**Computed lattice parameter a, shear modulus, effective hole mass and elastic constant C44 of crystals of space group R-3m that contain tellurium**

7 crystals of space group R-3m that contain tellurium, each with its lattice parameter a, shear modulus, effective hole mass and elastic constant C44. The numbers come from my PBEsol calculations in Quantum ESPRESSO 7.5.

```
crystal,a (Å),shear modulus (GPa),hole mass (mₑ),C44 (GPa)
KLaTe2,4.640,16,0.456,17.72
LiYTe2,4.274,22,0.448,19.42
CsYTe2,4.461,17,0.322,20.68
RbYTe2,4.443,18,0.317,20.41
KYTe2,4.414,19,0.314,20.61
Mg2TeSe,4.016,38,0.298,39.04
KScTe2,4.230,20,0.261,21.95
```

Of all entries, KLaTe2 has the largest effective hole mass (0.456 mₑ) and KScTe2 the smallest (0.261 mₑ). A larger effective hole mass tends to go with a lower elastic constant C44, though not in every case.

Compare CsYTe2 and RbYTe2. The effective hole mass of CsYTe2 is larger (0.322 mₑ against 0.317 mₑ), but its elastic constant C44, 20.68 GPa, is higher than that of RbYTe2, 20.41 GPa. The effective hole mass increases steadily along KScTe2 0.261 mₑ, KYTe2 0.314 mₑ, KLaTe2 0.456 mₑ, where only one element changes, down its group.